Here are density of states near the Fermi level and net spin moment per atom for 13 crystals that contain arsenic. The calculations used rev-vdW-DF2 and were carried out in VASP.

```
crystal,DOS within 0.2 eV of the Fermi level (states/eV per atom),net moment per atom (μB)
MnAsTe3 (C2/m),0.548,0.00
CoIrAs2O6 (P4mm),0.509,0.18
CrAsSe4 (P2/m),0.498,0.30
RuAsBr (P-6m2),0.727,0.55
FeAsSO2 (Pmm2),0.408,0.57
FeNiAsCl (Pmm2),0.973,0.66
VAsI (P-6m2),0.699,0.67
Mn2As3P2Cl3 (P31m),0.170,0.87
MnFeAsCl (Pmm2),0.585,0.96
CrAsCl (P3m1),1.284,1.05
Fe2AsI (P4mm),0.615,1.14
Fe2AsCl (P4mm),0.513,1.16
MnPtAs (P4_2/mmc),0.457,1.45
```

Knowing the net spin moment per atom of a crystal here says little about its density of states near the Fermi level. The net spin moment per atom ranges from 0.00 μB for MnAsTe3 to 1.45 μB for MnPtAs.